**Volume per atom, formation energy and minimum direct gap of crystals that contain yttrium**

The 10 crystals that contain yttrium in the table below were treated with PBEsol in VASP, and their calculated volume per atom, formation energy and minimum direct gap are listed.

```
crystal   structure  volume per atom (Å³)  formation energy (eV/atom)  minimum direct gap (eV)
YScO3           R3c                12.668                       -3.65                     4.55
Y2Si2O7      P2_1/c                12.823                       -3.34                     5.00
Y2SiGeO7       C2/m                13.473                       -3.02                     4.42
CsYS2          R-3m                27.988                       -1.90                     2.52
YInH6O6         P-6                 8.374                       -1.62                     2.95
Y2ScInN4       C2/m                13.109                       -1.39                     1.37
Y6ScBN8        P2/m                13.021                       -1.35                     0.18
Y2InN3       I4/mmm                13.799                       -1.20                     0.70
YGa4N5         R-3m                10.390                       -0.43                     0.69
YIn2BN4      I4/mmm                12.021                       -0.10                     0.61
```

The volume per atom gives no useful indication of the formation energy for the crystals listed here. CsYS2 shows the largest volume per atom (27.988 Å³) and YInH6O6 the smallest (8.374 Å³).